Quantum ESPRESSO was used with PBE+U to calculate the effective electron mass and minimum direct gap of 7 crystals that contain titanium. The table gives the results. All structures had already been relaxed with r2SCAN. The calculations here used those structures. The mean atomic mass is not a calculated result. It follows directly from the formula.

```
crystal            electron mass (mₑ)  mean atomic mass (u)  minimum direct gap (eV)
Ba2TiPbO6 (Fm-3m)                0.36                  62.6                      1.5
Ba2TiSnO6 (Fm-3m)                0.46                  53.7                      2.8
Ba2ZrTiO6 (Fm-3m)                0.65                  51.0                      2.5
Ba2HfTiO6 (Fm-3m)                0.69                  59.7                      2.6
BaSc2TiO6 (R32)                  1.08                  37.1                      2.3
SrSc2TiO6 (R32)                  1.13                  32.1                      2.4
Sc2TiPbO6 (R32)                  1.82                  44.1                      2.0
```

Start with the extremes. Sc2TiPbO6 has the largest effective electron mass in the table, at 1.82 mₑ. Ba2TiPbO6 has the smallest, at 0.36 mₑ. The mean atomic mass and the effective electron mass tend to move in opposite directions in this table. A crystal with a higher mean atomic mass will most often have a smaller effective electron mass. A few may break the pattern. Not every pair follows the trend. For Ba2HfTiO6 the mean atomic mass is 59.7 u and the effective electron mass is 0.69 mₑ. For Ba2TiSnO6 they are 53.7 u and 0.46 mₑ. So Ba2HfTiO6 has the higher mean atomic mass, but its effective electron mass is larger. In this table, 3 crystals contain scandium. Their mean effective electron mass is 1.34 mₑ. The remaining crystals average 0.54 mₑ.